# The elastic constant C33, mean nearest-neighbour distance and elastic constant C13 of crystals that contain lithium

The table below lists the elastic constant C33, mean nearest-neighbour distance and elastic constant C13 of 13 crystals that contain lithium, which we calculate with PET-OMat-S in UPET.

| crystal | structure | C33 (GPa) | mean nearest-neighbour distance (Å) | C13 (GPa) |
|---|---|---|---|---|
| LiScCoH5 | P4/nmm | 80.6 | 1.721 | 22.4 |
| Li2TaPO6 | R-3 | 325.1 | 1.802 | 134.0 |
| LiIn2H6 | P321 | 39.5 | 1.929 | 24.2 |
| LiTaN2 | R-3m | 286.6 | 1.933 | 50.2 |
| Li3Cu3AsP | P3m1 | 126.8 | 2.431 | 18.3 |
| LiGaSe2 | I-42d | 51.9 | 2.475 | 29.4 |
| Li2ScTaRh4 | R-3m | 220.8 | 2.618 | 99.3 |
| LiTi2 | P6_3/mmc | 132.0 | 2.660 | 47.7 |
| CsLiCl2 | P4/nmm | 29.3 | 2.709 | 5.2 |
| CsLiBrCl | P4/nmm | 31.1 | 2.725 | 5.8 |
| LiAuI2 | R3m | 29.7 | 2.796 | 13.0 |
| LiY3Cd2Pd2 | R-3m | 48.5 | 2.889 | 43.3 |
| RbLi4La | P6/mmm | 13.5 | 3.307 | 3.9 |

Crystals with a higher elastic constant C33 tend to have a smaller mean nearest-neighbour distance, though the relation is not strict. The tendency does not hold for LiTi2 and LiIn2H6. With 132.0 GPa against 39.5 GPa, LiTi2 has the higher elastic constant C33, yet its mean nearest-neighbour distance is larger: 2.660 Å against 1.929 Å.